This table holds calculated minimum direct gap, maximum zone-centre phonon frequency without LO shift and minimum optical phonon frequency for 8 crystals of three elements. The method is SCAN, the program GPAW.

| crystal | structure | minimum direct gap (eV) | max. phonon at Γ, no LO shift (cm⁻¹) | min. optical phonon at Γ (cm⁻¹) |
|---|---|---|---|---|
| ZnBeS2 | P-4m2 | 3.62 | 567.1 | 149 |
| CsTlBr2 | P-3m1 | 3.60 | 94.1 | 28 |
| RbNaSe | half-Heusler | 2.37 | 121.9 | 93 |
| CsNaSe | half-Heusler | 2.32 | 113.3 | 79 |
| GaAlP2 | P3m1 | 2.02 | 438.7 | 96 |
| Ga2AsP | P-4m2 | 1.43 | 364.1 | 92 |
| HfNiSi | half-Heusler | 1.39 | 311.4 | 248 |
| Na3AuO | Pm-3m | 1.34 | 386.1 | 84 |

The minimum direct gap is largest for ZnBeS2 and smallest for Na3AuO, at 3.62 eV and 1.34 eV. Across this table, minimum direct gap and maximum zone-centre phonon frequency without LO shift are not clearly related.